### Mean nearest-neighbour distance and density for a set of crystals that contain aluminium

For 16 crystals that contain aluminium, the mean nearest-neighbour distance and density were calculated in UPET 0.3.1 at the PET-OMat-S level and are listed below. Mean atomic mass in the table comes from the chemical formula, not from the calculations.

\begin{tabular}{lrrrr}
\hline
crystal & structure & mean atomic mass (u) & mean nearest-neighbour distance (Å) & density (g/cm³) \\
\hline
Ti3Al3Ru2 & Pmm2 & 53.34 & 2.62 & 5.871 \\
Al2CoCu & P-6m2 & 44.11 & 2.51 & 5.638 \\
La2LuAlO6 & Pm & 57.58 & 2.03 & 5.700 \\
AlP & WC type & 28.98 & 2.56 & 2.862 \\
AlIn3As4 & Pm & 83.89 & 2.59 & 4.978 \\
Al2GaTe2S2 & Pm & 63.29 & 2.45 & 3.966 \\
TiNbAl3NiRu4 & Amm2 & 68.47 & 2.58 & 8.051 \\
Al8CoCuRu2 & P4/mmm & 45.04 & 2.48 & 4.553 \\
AlIn2N3 & Imm2 & 49.77 & 2.00 & 5.886 \\
Cs3NbAl2B3 & P-62m & 64.23 & 2.73 & 4.083 \\
AlBAs2 & P3m1 & 46.91 & 2.21 & 4.164 \\
AlInP2 & F-43m & 50.94 & 2.44 & 3.600 \\
AlInB2N4 & P3m1 & 27.43 & 1.70 & 4.834 \\
AlGaIn2As3P & Cm & 72.76 & 2.48 & 4.701 \\
AlBAs2 & P-4m2 & 46.91 & 2.24 & 4.193 \\
Al7Ag & P-6m2 & 37.09 & 2.85 & 3.711 \\
\hline
\end{tabular}

Sorting by mean nearest-neighbour distance does not bring the mean atomic masses into any recognisable pattern.